For 10 sheets that contain antimony, the table gives the minimum direct gap, ionisation energy and electron affinity as calculated with PBEsol using GPAW.

| crystal | minimum direct gap (eV) | ionisation energy (eV) | electron affinity (eV) |
|---|---|---|---|
| LiSbBr4 | 2.20 | 6.565 | 4.57 |
| AgSbBr4 | 1.30 | 5.884 | 4.58 |
| CdSnSb2S6 | 1.19 | 5.659 | 4.90 |
| Sb2AsPS8 | 0.99 | 5.590 | 4.85 |
| Ge2Sb2S5 | 0.60 | 5.449 | 4.94 |
| CdBiSbTe4 | 0.83 | 4.994 | 4.41 |
| Sc2Sb4Te9 | 0.78 | 4.963 | 4.24 |
| Sb2As2Te5S | 0.51 | 4.626 | 4.26 |
| B2SbN | 0.19 | 4.544 | 4.44 |
| LiSbTeSe | 0.25 | 4.512 | 4.27 |

A higher ionisation energy mostly goes with a larger minimum direct gap. Compared with CdBiSbTe4, Ge2Sb2S5 has the higher ionisation energy (5.449 eV against 4.994 eV) and still the smaller minimum direct gap (0.60 eV against 0.83 eV).